# Change in volume per atom, distance to the site's neighbours and maximum atomic spin moment in point defects in crystals that contain oxygen

The table holds calculated change in volume per atom, distance to the site's neighbours and maximum atomic spin moment. It covers 6 point defects in crystals that contain oxygen. The calculations used LAK in VASP 6.6.1.

```
crystal    crystal structure                                            defect  change in volume (%)  mean distance to neighbours (Å)  max. spin moment of an atom (μB)
WMoO6                   P4/n                         N-doped, cell of 32 atoms                  0.63                             1.75                              0.50
MgAl2O4                  R3m                         N-doped, cell of 28 atoms                  1.04                             1.98                              0.54
Sr3Ti2O7              I4/mmm                                           7.14% N                  0.85                             2.06                              0.56
LiTaO3                   R3c                                          12.5% Hf                  0.99                             2.07                              0.15
Ba2HfRuO6              Fm-3m                                           16.7% N                  2.12                             2.09                              1.74
BaTiO3                  Pmm2  16.7% C, +1.5% biaxial strain in the (100) plane                  4.62                             2.19                              0.81
```

The change in volume per atom and the maximum atomic spin moment tend to rise together. A larger change in volume per atom usually comes with a larger maximum atomic spin moment. Not every pair fits. For N-doped MgAl2O4 the change in volume per atom is 1.04 % and the maximum atomic spin moment is 0.54 μB. For Sr3Ti2O7 with 7.14% N they are 0.85 % and 0.56 μB. The maximum atomic spin moment of N-doped MgAl2O4 is smaller, although its change in volume per atom is larger. The maximum atomic spin moment ranges from 0.15 μB for LiTaO3 with 12.5% Hf to 1.74 μB for Ba2HfRuO6 with 16.7% N.